The following table contains calculated mean nearest-neighbour distance and estimated Vickers hardness for 13 crystals of three elements. All calculations used PET-OMAD-S and were run in UPET 0.3.1.

| crystal | structure | mean nearest-neighbour distance (Å) | estimated Vickers hardness (GPa) |
|---|---|---|---|
| In5Sb3As2 | I-4m2 | 2.7257 | 3 |
| GaIn2Sb3 | Imm2 | 2.7081 | 3 |
| In2BSb3 | I-4m2 | 2.5859 | 3 |
| In4As3P | Pmm2 | 2.5937 | 4 |
| AlIn2As3 | Imm2 | 2.5167 | 4 |
| Al4AsP3 | Pm | 2.3371 | 5 |
| Al4As3P | Pmm2 | 2.4158 | 6 |
| Ga3InP4 | P-4m2 | 2.3847 | 6 |
| Si4Ge3Sn | P-43m | 2.4333 | 6 |
| Si8GeSn | P1 | 2.3787 | 7 |
| Ga2PN | P3m1 | 2.0638 | 8 |
| Si9GeC2 | Cm | 2.0715 | 10 |
| GaB4P5 | Cm | 1.9973 | 15 |

A mean estimated Vickers hardness of 4 GPa is found for the 6 crystals that contain indium, and a mean of 8 GPa for all others. Crystals with a larger mean nearest-neighbour distance generally have a lower estimated Vickers hardness, although the trend is not without exceptions. The trend does not hold for Al4As3P and Al4AsP3. The mean nearest-neighbour distance is larger for Al4As3P (2.4158 Å) than for Al4AsP3 (2.3371 Å), but the estimated Vickers hardness of Al4As3P, 6 GPa, is higher than the 5 GPa of Al4AsP3.